## Crystals of space group P-31m: density and lattice parameter a

This table holds calculated density and lattice parameter a for 12 crystals of space group P-31m. The method is MACE-MPA-0+D3(BJ), and the program is MACE. The mean atomic mass is not a calculated result. It follows from the formula.

```
crystal     density (g/cm³)  mean atomic mass (u)  a (Å)
GaSiO3                4.181                  29.2   4.69
CaAs2O6               4.510                  31.8   4.89
CaSb2O6               5.183                  42.2   5.27
ScInCu2O4             5.410                  43.9   5.68
BaCaSb4O12            5.357                  47.6   5.31
SrBi2O6               6.813                  66.8   5.60
GeSn2Se6              5.938                  87.1   6.49
YSiTe3                5.183                 100.0   7.14
ZrHf2Se6              7.057                 102.4   6.44
BiBr3                 5.223                 112.2   7.15
SiBiTe3               6.461                 124.0   7.16
GeBiTe3               6.817                 132.9   7.35
```

The highest density belongs to ZrHf2Se6 (7.057 g/cm³), the lowest to GaSiO3 (4.181 g/cm³). By and large, the crystals with the higher density are also those with the higher mean atomic mass. SrBi2O6 and BiBr3 break the pattern. The density of SrBi2O6 is higher (6.813 g/cm³ against 5.223 g/cm³), but its mean atomic mass is lower (66.8 u against 112.2 u). More room per atom makes BiBr3 the less dense crystal: 35.66 Å³, against 16.29 Å³ for SrBi2O6. That more than offsets its heavier atoms. Another exception: ScInCu2O4 has a higher density than YSiTe3 (5.410 g/cm³ against 5.183 g/cm³) and still a lower mean atomic mass (43.9 u against 100.0 u). The volume per atom explains it. Each atom of YSiTe3 occupies 32.03 Å³, against 13.46 Å³ in ScInCu2O4, enough to make YSiTe3 the less dense of the two although its atoms are heavier. For CaSb2O6 and BiBr3, density is nearly equal (5.183 g/cm³ against 5.223 g/cm³), while mean atomic mass differs clearly (42.2 u against 112.2 u). Mean density: 6.329 g/cm³ for the 4 crystals that contain bismuth, 5.352 g/cm³ for the rest.